### Calculated density, lattice parameter b and lattice parameter a for crystals of space group Fmm2 that contain sulfur

The 14 crystals of space group Fmm2 that contain sulfur in this table are compared by density, lattice parameter b and lattice parameter a. The calculations used PET-MAD-S 1.6 and were run in UPET 0.3.1. The mean atomic masses are determined by the formulas, not by the calculations.

\begin{tabular}{lrrrr}
\hline
crystal & density (g/cm³) & b (Å) & a (Å) & mean atomic mass (u) \\
\hline
Au2HgSnTe2S2 & 7.531 & 8.7858 & 8.3999 & 129.1 \\
Pb2Se3S & 7.119 & 9.0440 & 7.7783 & 113.9 \\
CsRbPt3S4 & 6.432 & 10.8656 & 6.4541 & 103.5 \\
Pb2SeS3 & 6.569 & 8.8315 & 7.6560 & 98.3 \\
K2HgSnTe2S2 & 3.970 & 9.0789 & 8.4342 & 89.6 \\
Na2HgSnTe2S2 & 4.386 & 9.0180 & 8.4032 & 85.6 \\
TiAg4Se2S2 & 5.502 & 8.7359 & 8.4970 & 77.9 \\
ZnCu2PbSe2S2 & 5.791 & 7.9293 & 7.9145 & 77.7 \\
Cu2HgSiSe2S2 & 5.747 & 7.9530 & 7.9303 & 72.2 \\
MgZnCd2Se2S2 & 4.498 & 8.2668 & 8.2102 & 67.1 \\
ZnCu2SnSe2S2 & 5.158 & 7.8585 & 7.8034 & 66.7 \\
Zn2AlAgSe2S2 & 4.608 & 8.0713 & 7.9990 & 61.0 \\
TiZnCu2Se2S2 & 4.729 & 7.7456 & 7.7060 & 57.8 \\
Mg2Ge2SeC2S & 3.916 & 7.4016 & 6.7689 & 41.1 \\
\hline
\end{tabular}

TiAg4Se2S2 has the largest lattice parameter a in the table (8.4970 Å). The smallest lattice parameter a is found for CsRbPt3S4 (6.4541 Å). In this set of crystals, density and lattice parameter a appear to be unrelated. The 3 crystals that contain tellurium have a mean lattice parameter a of 8.4124 Å. For the others the mean is 7.7016 Å.